Using MACE-MPA-0+D3(BJ) as implemented in MACE 0.3.16, we obtain the Poisson's ratio, elastic constant C11 and formation energy of 8 crystals that contain hafnium, shown in the table.

```
crystal      structure  Poisson's ratio  C11 (GPa)  formation energy (eV/atom)
Hf4SeS7           P3m1           0.2513     149.86                     -1.6637
Hf2SeS3           P3m1           0.2417     141.06                     -1.6193
Hf2Se3S          P-3m1           0.1999     124.24                     -1.4584
Hf3Se5S           P31m           0.1926     120.54                     -1.4382
HfO2          fluorite           0.3032     600.21                     -3.7471
ZrHfSeS3          P3m1           0.2518     140.63                     -1.5971
HfZnAl2O6        P-3m1           0.2691     305.93                     -2.8717
Zr2Hf3Se7S3       P3m1           0.1999     120.88                     -1.4580
```

Of all crystals listed, Hf3Se5S shows the highest formation energy, at -1.4382 eV/atom, while HfO2 shows the lowest, at -3.7471 eV/atom. Sorting the crystals by formation energy gives exactly the reverse of their order by elastic constant C11, without exception.